### Table of computed elastic constant C33 and Young's modulus for crystals that contain magnesium

We report the elastic constant C33 and Young's modulus of 18 crystals that contain magnesium. Every value results from a calculation with SevenNet-l3i5 in SevenNet.

```
crystal             C33 (GPa)  Young's modulus (GPa)
Mg2ScGa3O8 (R-3m)         275                 173.84
Mg6WTeO12 (R-3)           184                 150.47
Mg5Te4S (R3m)              54                  35.05
MgGeO2 (R-3m)             371                 155.91
Mg4SiGe (P4/mmm)           90                  64.16
Mg4SiSnO8 (P3m1)          282                  84.76
Mg4Zn3O7 (R-3m)           287                 201.27
MgCdGeSnO6 (R3)           189                 156.72
Mg2ZrSnO6 (P4/mmm)        286                 166.31
Mg4VO5 (I4/m)             245                 210.92
MgPbSeS (R3m)              88                  67.74
MgGa3InCdO8 (R3m)         276                 148.46
Mg2ZnCdO4 (R3m)           280                 172.65
MgHg2Te3 (I-4m2)           42                  31.83
Mg6TeS5 (P3m1)             83                  48.65
SrMg2Bi2 (P-3m1)           45                  30.94
Mg2GeSnSe6 (R3)            72                  40.19
MgCd2Hg3Se6 (P3m1)         68                  36.75
```

The table spans Young's modulus values between 30.94 GPa, for SrMg2Bi2, and 210.92 GPa, for Mg4VO5. The Young's modulus and the elastic constant C33 follow a common trend: where the Young's modulus is higher, the elastic constant C33 is usually higher too. Mg4VO5 and MgGeO2 illustrate a departure: the Young's modulus is 210.92 GPa for Mg4VO5 and 155.91 GPa for MgGeO2, but the elastic constant C33 of Mg4VO5 (245 GPa) is lower than that of MgGeO2 (371 GPa). MgGeO2 and MgCdGeSnO6 show that a similar Young's modulus (155.91 GPa, 156.72 GPa) does not imply a similar elastic constant C33 (371 GPa, 189 GPa). For the 10 entries that contain oxygen, the average Young's modulus comes to 162.13 GPa, while the remaining entries average 44.41 GPa.